Below are 16 point defects in crystals that contain oxygen with their maximum gap near the Fermi level and maximum shift of a host atom, calculated with r2SCAN+D3(BJ) using the unnamed plane-wave code.

\begin{tabular}{lrrrr}
\hline
crystal & crystal structure & defect & max. gap near the Fermi level (eV) & max. shift of a host atom (Å) \\
\hline
AlIn2Cu3O6 & C2/m & O vacancy (next to 2 Al, 1 Cu and 1 In), cell of 35 atoms & 1.490 & 0.7 \\
SrSc2O4 & Cmcm & Sc vacancy, cell of 41 atoms & 2.487 & 0.3 \\
LiHO & P4/nmm & Li vacancy, cell of 47 atoms & 5.017 & 0.4 \\
In2Ge2O7 & Fd-3m & Ge vacancy, cell of 43 atoms & 1.083 & 0.3 \\
Zn2CdO3 & P3m1 & Zn vacancy (site 3 of 4), cell of 47 atoms & 0.376 & 0.2 \\
TaInO4 & P2/c & Cu interstitial, cell of 25 atoms & 2.334 & 0.2 \\
K3NbO8 & I-42m & O vacancy (3-fold site), cell of 23 atoms & 3.243 & 0.8 \\
GeO2 & P4\_2/mnm & O interstitial, cell of 49 atoms & 2.667 & 0.6 \\
Cu2O & Pn-3m & Li interstitial, cell of 25 atoms & 0.565 & 0.9 \\
MgSnO2 & Pm & Sn interstitial, cell of 25 atoms & 0.595 & 0.4 \\
Y3Sc2Al3O12 & Ia-3d & Sc-on-Al antisite, cell of 80 atoms & 5.119 & 0.2 \\
Th2SiGeO8 & I-4m2 & O interstitial, cell of 49 atoms & 5.009 & 1.0 \\
AlGaO3 & C2/m & Al-on-Ga antisite, cell of 30 atoms & 4.364 & 0.1 \\
RbBe2BO3F2 & R32 & B vacancy, cell of 35 atoms & 4.867 & 0.1 \\
CaGa2O4 & spinel & Ga vacancy, cell of 27 atoms & 2.878 & 0.3 \\
LiTaO3 & R3c & Li-on-Ta antisite, cell of 40 atoms & 2.428 & 0.3 \\
\hline
\end{tabular}

In this set, the maximum gap near the Fermi level and the maximum shift of a host atom seem to vary independently of each other. The range of maximum gap near the Fermi level runs from 0.376 eV for the Zn vacancy in Zn2CdO3 up to 5.119 eV for the Sc-on-Al antisite in Y3Sc2Al3O12.